# The bulk modulus and Young's modulus of crystals of space group R-3m

For 8 crystals of space group R-3m we have calculated the bulk modulus and Young's modulus with EAM, using LAMMPS 22 Jul 2025, and the results are collected in the following table. One column stands apart: the mean atomic mass is fixed by the formula and is not a result of the calculations.

```
crystal   bulk modulus (GPa)  Young's modulus (GPa)  mean atomic mass (u)
Al3Co                     79                   90.3                    35
Ag4Au                    110                   86.2                   126
Ag2Au5                   147                   86.5                   172
Fe3Ni2                   148                  139.0                    57
Ta7Ni6                   150                  112.1                   125
FeNi2Pt                  162                  140.6                    92
Ta2Ag3W3                 248                  225.6                   155
Ta2W4Mo                  260                  313.9                   170
```

A higher Young's modulus mostly goes together with a higher bulk modulus in this table, although some crystals depart from this. One departure from the rule is found in Al3Co, whose Young's modulus of 90.3 GPa is higher than the 86.2 GPa of Ag4Au, while its bulk modulus of 79 GPa is lower than the 110 GPa of Ag4Au. The Young's modulus spans a range from 86.2 GPa for Ag4Au up to 313.9 GPa for Ta2W4Mo.